**Table of mean nearest-neighbour distance, shear modulus and density: crystals that contain indium**

For 12 crystals that contain indium, mean nearest-neighbour distance, shear modulus and density were calculated with PET-OMAD-S, using UPET 0.3.1. The table gives the results. The formula alone gives the mean atomic mass. It is not an output of the calculations.

```
crystal             mean nearest-neighbour distance (Å)  mean atomic mass (u)  shear modulus (GPa)  density (g/cm³)
AlInTl2Se4 (I-42m)                                2.671                 108.3                 14.0             6.85
In3Sb2As (I-4m2)                                  2.741                 110.5                 21.6             5.66
In5Sb3As2 (I-4m2)                                 2.726                 108.9                 21.7             5.65
Lu2ScIn9 (P-3m1)                                  3.160                 119.0                 22.9             8.66
In3SbP2 (C222)                                    2.600                  88.0                 25.4             5.19
Al2In2SbAs3 (Fmm2)                                2.539                  78.8                 27.7             4.87
ScInAg2 (Heusler)                                 2.891                  93.9                 29.8             8.38
AlGa4In3As8 (Pm)                                  2.492                  78.1                 30.1             5.25
AlGaIn2AsP3 (Cm)                                  2.417                  61.8                 33.3             4.39
Al3In3AsP5 (P1)                                   2.413                  54.6                 33.7             3.91
ScAlInN3 (Cc)                                     1.972                  38.1                 61.5             4.81
Ba2InPO6 (P4/mmm)                                 2.047                  51.6                 74.6             6.53
```

- Ba2InPO6 has the highest shear modulus in the table, 74.6 GPa. AlInTl2Se4 has the lowest, 14.0 GPa.
- Sorting by shear modulus brings out an inverse trend. A higher shear modulus generally means a lower mean atomic mass.
- The tendency does not always hold. For Lu2ScIn9, the shear modulus is higher than for AlInTl2Se4 (22.9 GPa against 14.0 GPa), and still its mean atomic mass is higher (119.0 u against 108.3 u).